# Formation energy, shear modulus and Debye temperature of crystals of space group C2/m that contain carbon

We look at 12 crystals of space group C2/m that contain carbon. The table gives their formation energy, shear modulus and Debye temperature. The values were calculated in the unnamed plane-wave code with PBEsol.

| crystal | formation energy (eV/atom) | shear modulus (GPa) | elastic Debye temperature (K) |
|---|---|---|---|
| Hf6Al2CN | −0.83 | 103.6 | 387.81 |
| Mo6C5 | −0.04 | 127.5 | 569.06 |
| ZrTa4C5 | −0.76 | 224.9 | 613.08 |
| Zn2CdC3N6 | 0.01 | 30.5 | 391.97 |
| SiC | 0.21 | 153.2 | 1046.60 |
| TaV2MoC4 | −0.41 | 208.6 | 739.46 |
| Hf2TiNbC4 | −0.90 | 203.2 | 659.63 |
| Hf2V2CN3 | −1.27 | 158.3 | 594.01 |
| Ta6C5 | −0.72 | 187.3 | 517.99 |
| Hf2Nb4C3 | −0.60 | 103.7 | 443.71 |
| ZnCd2C3N6 | 0.04 | 27.2 | 352.41 |
| Ni2BC | 0.12 | 80.1 | 555.33 |

As a rule, the shear modulus is higher in the crystals whose Debye temperature is higher. The rule is not strict. The trend fails for SiC and ZrTa4C5. Their Debye temperature values are 1046.60 K and 613.08 K. Their shear modulus values are 153.2 GPa and 224.9 GPa. The shear modulus of SiC is lower, although its Debye temperature is higher. Of all the crystals, ZrTa4C5 has the highest shear modulus. It is 224.9 GPa. At the other end stands ZnCd2C3N6, with 27.2 GPa.